Calculated surface energy, band gap and ionisation energy of films that contain oxygen

Here we look at 9 films that contain oxygen. For each one, PBE calculations in Quantum ESPRESSO gave the surface energy, band gap and ionisation energy shown in the table.

| crystal | crystal structure | film | surface energy (J/m²) | band gap (eV) | ionisation energy (eV) |
|---|---|---|---|---|---|
| AlAuO2(11-20) | P6_3/mmc | 7.3 Å | 1.203 | 0.676 | 4.776 |
| NbAlO4(100) | C2/m | 5.8 Å | 0.545 | 3.595 | 7.486 |
| MgGeO3(100) | C2/m | 11.6 Å | 0.633 | 1.754 | 6.804 |
| WO3(11-20) | P6/mmm | 8.7 Å | 1.267 | 0.741 | 6.891 |
| LiMnAsO4(100) | I-4 | 7.5 Å | 0.520 | 1.647 | 6.070 |
| Rb2O(10-11) | R-3m | 14.6 Å | 0.162 | 0.290 | 1.765 |
| K2O(0001) | P-3 | 9.1 Å | 0.000 | 0.272 | 1.684 |
| BaSrZr2O6(100) | I-42m | 8.8 Å | 1.042 | 3.583 | 5.730 |
| MgCO3(110) | Pnma | 7.0 Å | 0.615 | 3.792 | 6.452 |

The band gap ranges from 0.272 eV for K2O(0001) up to 3.792 eV for MgCO3(110). Crystals with a higher ionisation energy mostly have a larger band gap as well. An exception is WO3(11-20): its ionisation energy is higher than that of BaSrZr2O6(100) (6.891 eV against 5.730 eV), yet its band gap is smaller (0.741 eV against 3.583 eV).